Computed minimum direct gap, electronic permittivity and maximum zone-centre phonon frequency without LO shift of crystals that contain zinc

Below are 6 crystals that contain zinc. Their minimum direct gap, electronic permittivity and maximum zone-centre phonon frequency without LO shift come from PBEsol calculations carried out in Quantum ESPRESSO.

| crystal | structure | minimum direct gap (eV) | electronic relative permittivity | max. phonon at Γ, no LO shift (cm⁻¹) |
|---|---|---|---|---|
| CaZn2SeS2 | P3m1 | 1.6 | 5.7 | 350.83 |
| MgZnO2 | P4mm | 2.9 | 4.2 | 611.25 |
| ZnO2 | Pa-3 | 2.4 | 4.2 | 888.79 |
| Mg3ZnO4 | Pmm2 | 2.8 | 3.4 | 546.66 |
| SrZnF4 | P4/mmm | 4.2 | 2.6 | 420.62 |
| Cs4ZnCl6 | Im-3m | 4.1 | 2.4 | 204.02 |

SrZnF4 has the largest minimum direct gap in the table, 4.2 eV, and CaZn2SeS2 the smallest, 1.6 eV. The minimum direct gap and the electronic permittivity tend to move in opposite directions: a larger minimum direct gap usually means a lower electronic permittivity. MgZnO2 and Mg3ZnO4 go against this tendency: MgZnO2 has the larger minimum direct gap (2.9 eV against 2.8 eV), yet its electronic permittivity, 4.2, is higher than that of Mg3ZnO4, 3.4.